For 15 films with (110) faces that contain tellurium, we collect here the mean nearest-neighbour distance and surface energy as obtained from PET-MAD-S 1.6 calculations carried out in UPET.

| crystal | crystal structure | film | mean nearest-neighbour distance (Å) | surface energy (J/m²) |
|---|---|---|---|---|
| PbTe(110) | rock salt | 4.6 Å | 3.03 | 0.221 |
| Pb2TeSe(110) | P4mm | 9.5 Å | 2.96 | 0.245 |
| Pb5Te4Se(110) | I4/mmm | 6.4 Å | 2.94 | 0.154 |
| Sn4PbTe5(110) | I4/mmm | 6.4 Å | 2.92 | 0.145 |
| GeBiTe2(110) | P2/m | 9.2 Å | 2.90 | 0.146 |
| TaTe4(110) | P4/mcc | 14.1 Å | 2.85 | 0.090 |
| HgTe(110) | zinc blende | 13.8 Å | 2.80 | 0.188 |
| GeSnTe2(110) | P4/mmm | 6.1 Å | 2.80 | 0.119 |
| AgInTe2(110) | I-42d | 7.0 Å | 2.75 | 0.282 |
| HfGeTe4(110) | Cmc2_1 | 3.8 Å | 2.69 | 0.356 |
| ReTe2(110) | Pa-3 | 4.6 Å | 2.63 | 0.834 |
| ZnTe(110) | zinc blende | 10.9 Å | 2.61 | 0.359 |
| Sn2TeS3(110) | Imm2 | 10.9 Å | 2.59 | 0.287 |
| PtReTe2S2(110) | Imm2 | 15.3 Å | 2.43 | 0.462 |
| SiTe2(110) | I-42d | 6.7 Å | 2.41 | 0.441 |

Of all entries, PbTe(110) shows the largest mean nearest-neighbour distance and SiTe2(110) the smallest. Crystals with a higher surface energy tend to have a smaller mean nearest-neighbour distance. An example of an exception is provided by Pb2TeSe(110) and GeSnTe2(110). The surface energy is higher for Pb2TeSe(110) (0.245 J/m²) than for GeSnTe2(110) (0.119 J/m²), but the mean nearest-neighbour distance is larger for Pb2TeSe(110), at 2.96 Å against 2.80 Å. Likewise, PbTe(110) has a higher surface energy than TaTe4(110) (0.221 J/m² and 0.090 J/m², respectively), but the mean nearest-neighbour distance of PbTe(110) is larger: 3.03 Å, compared with 2.85 Å for TaTe4(110).